### Crystals of two elements: mean nearest-neighbour distance, density and minimum direct gap

For 11 crystals of two elements, we calculated the mean nearest-neighbour distance, density and minimum direct gap with PBEsol+D3 as implemented in SIESTA 5.4.2. The mean atomic mass in the table is not a result of the calculations. It follows directly from the chemical formula.

| crystal | structure | mean nearest-neighbour distance (Å) | density (g/cm³) | mean atomic mass (u) | minimum direct gap (eV) |
|---|---|---|---|---|---|
| MgTe | wurtzite | 2.7741 | 3.831 | 76.0 | 2.6 |
| InTe | P6_3/mmc | 2.8019 | 5.776 | 121.2 | 0.3 |
| CuI | zinc blende | 2.5475 | 6.212 | 95.2 | 1.6 |
| SnSe2 | CdI2 type | 2.7415 | 6.027 | 92.2 | 0.5 |
| AlN | NiAs type | 2.0379 | 4.028 | 20.5 | 5.2 |
| SiO2 | I4_1/amd | 1.7647 | 3.866 | 20.0 | 6.7 |
| ZnO | P4_2/mnm | 1.9297 | 5.569 | 40.7 | 1.0 |
| RbCl | CsCl type | 3.3462 | 3.481 | 60.5 | 5.2 |
| CdS | wurtzite | 2.5049 | 4.948 | 72.2 | 1.4 |
| AlP | wurtzite | 2.3668 | 2.351 | 29.0 | 2.4 |
| ZnSe | wurtzite | 2.4402 | 5.351 | 72.2 | 1.5 |

A higher mean atomic mass generally goes with a larger mean nearest-neighbour distance, although not in every case. The tendency does not hold for CuI and RbCl. Although CuI has a higher mean atomic mass, 95.2 u compared with 60.5 u, its mean nearest-neighbour distance of 2.5475 Å is smaller than the 3.3462 Å of RbCl. The mean nearest-neighbour distance is largest for RbCl and smallest for SiO2.